### Ionisation energy and band gap across a set of single layers

For 10 single layers, we collect here the ionisation energy and band gap as calculated with RPBE using VASP.

```
crystal	ionisation energy (eV)	band gap (eV)
CaCdCl4	8.0	4.0
PbBr2	7.0	2.8
BiSb3Te6	5.1	0.7
CdBr2	7.3	3.2
WS2	5.6	1.7
WTe2	4.6	1.0
ZrBrN	6.3	1.7
WMo2S6	5.7	1.5
MoTe2	4.8	1.0
HfSnS4	6.6	0.4
```

The ionisation energy spans from 4.6 eV for WTe2 up to 8.0 eV for CaCdCl4. The band gap and the ionisation energy tend to rise together, with a larger band gap generally accompanied by a higher ionisation energy. Not every crystal follows this pattern. Compare WS2 and HfSnS4, whose band gap values are 1.7 eV and 0.4 eV, respectively. Although the band gap of WS2 is larger, its ionisation energy (5.6 eV) is lower than that of HfSnS4 (6.6 eV).